Listing of lattice parameter a and longitudinal speed of sound for crystals of space group Imm2 that contain tellurium

The table lists lattice parameter a and longitudinal speed of sound for 8 crystals of space group Imm2 that contain tellurium, calculated with PET-MAD-S 1.6+D3(BJ) in UPET 0.3.1.

| crystal | a (Å) | longitudinal speed of sound (km/s) |
|---|---|---|
| Cd4HgTe4Se | 4.556 | 3.04 |
| Mg2HgTe2Se | 4.478 | 3.36 |
| Zn4HgTe5 | 4.344 | 3.49 |
| Cd2HgTe2Se | 4.518 | 2.99 |
| Zn5Hg2Te6Se | 4.319 | 3.41 |
| Mg5Hg2Te6Se | 4.522 | 3.40 |
| Be2HgTe2Se | 4.006 | 3.87 |
| Mg4HgTe5 | 4.563 | 3.39 |

A higher longitudinal speed of sound mostly comes with a smaller lattice parameter a. Not every pair follows the rule. The longitudinal speed of sound of Mg4HgTe5 is higher than that of Cd2HgTe2Se, 3.39 km/s against 2.99 km/s, yet its lattice parameter a, 4.563 Å, is larger than that of Cd2HgTe2Se, 4.518 Å.